## Calculated formation energy and volume per atom of crystals that contain boron

The formation energy and volume per atom listed here for 15 crystals that contain boron are calculated values (PBE+D3(BJ), VASP 6.6.1).

```
crystal       structure  formation energy (eV/atom)  volume per atom (Å³)
GaB5PN5              Cm                       -0.88                11.960
InB5PN5              Cm                       -0.83                12.508
AlGa2B3P3N3       P-62m                       -0.20                14.612
AlGa2B3As3N3      P-62m                        0.06                15.652
AlB7P8             Pmm2                        0.11                16.001
B7SbP8             Pmm2                        0.31                16.049
In3B5Sb8           P3m1                        0.44                21.198
InB7P8             Pmm2                        0.21                16.440
AlB2As3           P-6m2                        0.29                17.577
AlB5PN5              Cm                       -0.91                11.914
Al2GaB3N6            Cm                       -0.80                 8.889
InB5P6            P-62m                        0.23                16.884
Al2B3AsN6          Amm2                       -0.31                10.980
AlB5Sb6           P-6m2                        0.97                21.256
KBH8O7              P-1                       -1.28                 9.425
```

No crystal in the table exceeds AlB5Sb6 in volume per atom (21.256 Å³), and none falls below Al2GaB3N6 (8.889 Å³). Crystals with a larger volume per atom tend to have a higher formation energy. An exception: AlB5PN5 has a larger volume per atom than Al2GaB3N6 (11.914 Å³ against 8.889 Å³), yet its formation energy is lower (-0.91 eV/atom against -0.80 eV/atom). The 3 crystals that contain antimony have a mean volume per atom of 19.501 Å³, the others one of 13.570 Å³. Going down the group in AlB5PN5 11.914 Å³, GaB5PN5 11.960 Å³, InB5PN5 12.508 Å³, each substitution increases the volume per atom.